### Crystals of space group R-3m that contain carbon, calculated densities of states near the Fermi level

This table gives 6 crystals of space group R-3m that contain carbon with their densities of states near the Fermi level, calculated in SIESTA with RPBE. Structures were relaxed beforehand with PBEsol. The mean atomic mass column comes from the formula, not from the calculations.

| crystal | DOS within 0.2 eV of the Fermi level (states/eV per atom) | mean atomic mass (u) |
|---|---|---|
| Ti2CO | 0.4 | 30.94 |
| TiCrC2 | 0.5 | 30.97 |
| Nb4VC5 | 0.4 | 48.26 |
| ScTaC2 | 0.1 | 62.48 |
| Zr2Ta3C5 | 0.3 | 78.54 |
| Ta3Nb2C5 | 0.3 | 78.87 |

Density of states near the Fermi level tends to be lower where mean atomic mass is higher. Compare Ta3Nb2C5 and ScTaC2. Ta3Nb2C5 has a higher mean atomic mass (78.87 u vs 62.48 u), but its density of states near the Fermi level is higher: 0.3 states/eV per atom vs 0.1 states/eV per atom. The highest density of states near the Fermi level belongs to TiCrC2 (0.5 states/eV per atom), the lowest density of states near the Fermi level to ScTaC2 (0.1 states/eV per atom).